The density, formation energy and mean nearest-neighbour distance of crystals of space group Amm2

For this exercise, the density, formation energy and mean nearest-neighbour distance of 11 crystals of space group Amm2 were calculated with SevenNet-0, using SevenNet, and collected in the table below. The column for mean atomic mass did not come from the calculations. It was worked out from the formula.

| crystal | density (g/cm³) | mean atomic mass (u) | formation energy (eV/atom) | mean nearest-neighbour distance (Å) |
|---|---|---|---|---|
| MgCoAu | 9.88 | 93 | -0.1006 | 2.56 |
| PdPt5SiGe2 | 14.88 | 139 | -0.5074 | 2.50 |
| Ba2TiRuO6 | 6.46 | 52 | -2.4580 | 2.14 |
| MnFe2Co2Ni7 | 8.71 | 58 | -0.0182 | 2.45 |
| Zr3TiS8 | 4.01 | 48 | -1.2949 | 2.61 |
| La2Pd4AsP3 | 7.85 | 87 | -0.9962 | 2.55 |
| Hf3Ti3Al2Ni | 8.10 | 88 | -0.3237 | 2.68 |
| KMgZn3AsO3 | 3.93 | 42 | -1.1524 | 2.13 |
| MgZr4ZnO10 | 4.55 | 38 | -3.0065 | 2.05 |
| LaTaPb2O6 | 7.46 | 83 | -2.3042 | 2.09 |
| RbLaZrHfO6 | 6.71 | 59 | -3.2304 | 2.21 |

When the crystals were compared by density and by formation energy, a higher density was mostly matched by a higher formation energy. Comparing RbLaZrHfO6 with KMgZn3AsO3 gave a counterexample. The density of RbLaZrHfO6, 6.71 g/cm³, was higher than that of KMgZn3AsO3, 3.93 g/cm³, whereas its formation energy, -3.2304 eV/atom, was lower than the -1.1524 eV/atom found for KMgZn3AsO3. The comparison of PdPt5SiGe2 and MnFe2Co2Ni7 gave a further exception. For PdPt5SiGe2 the density came out higher, at 14.88 g/cm³ against 8.71 g/cm³, and the formation energy came out lower, at -0.5074 eV/atom against -0.0182 eV/atom. Reading down the column, we found the highest formation energy for MnFe2Co2Ni7 (-0.0182 eV/atom) and the lowest formation energy for RbLaZrHfO6 (-3.2304 eV/atom).

It should be kept in mind that calculations like these do not show whether all of these crystals can be made. Some exist only on paper.